## Values of substitution energy, distance to the site's neighbours and change in volume per atom for point defects in crystals that contain sulfur

Values of substitution energy, distance to the site's neighbours and change in volume per atom are given for 8 point defects in crystals that contain sulfur. They were obtained from PET-OMAD-S+D3(BJ) calculations run in UPET.

```
crystal  crystal structure                                                                defect  substitution energy (eV)  mean distance to neighbours (Å)  change in volume (%)
GaS                   R-3m  Zn-doped, +2.4% biaxial strain in the (0001) plane, cell of 28 atoms                     0.355                           2.3761                -0.685
WSeS                  P3m1                                             P-doped, cell of 48 atoms                     1.454                           2.4397                -0.089
WS2               P6_3/mmc                                            Cl-doped, cell of 24 atoms                     1.003                           2.4499                 0.167
WMoS4                P-6m2                                            Nb-doped, cell of 24 atoms                    -0.860                           2.4190                 0.541
CdS            zinc blende                                            Se-doped, cell of 32 atoms                     0.392                           2.5948                 0.798
Cd2SeS                R-3m                                            Cl-doped, cell of 28 atoms                    -0.515                           2.8413                 0.896
Sb2Te2S               P3m1                                            Cl-doped, cell of 45 atoms                    -0.338                           2.9246                 0.966
ZnCdSeS                R3m                                            Te-doped, cell of 28 atoms                     0.548                           2.6270                 1.518
```

Cl-doped Sb2Te2S has the largest distance to the site's neighbours in the table, 2.9246 Å. The smallest is that of Zn-doped GaS, 2.3761 Å. A larger change in volume per atom mostly goes with a larger distance to the site's neighbours in these crystals.

The trend does not hold for Nb-doped WMoS4 relative to P-doped WSeS: change in volume per atom 0.541 % against -0.089 %, distance to the site's neighbours 2.4190 Å against 2.4397 Å. The crystal with the larger change in volume per atom thus has the smaller distance to the site's neighbours. Mean distance to the site's neighbours: 2.4362 Å for the 3 crystals that contain tungsten, 2.6728 Å for the rest. Each defect is neutral, and its energy counts the exchanged atoms against the pure elements.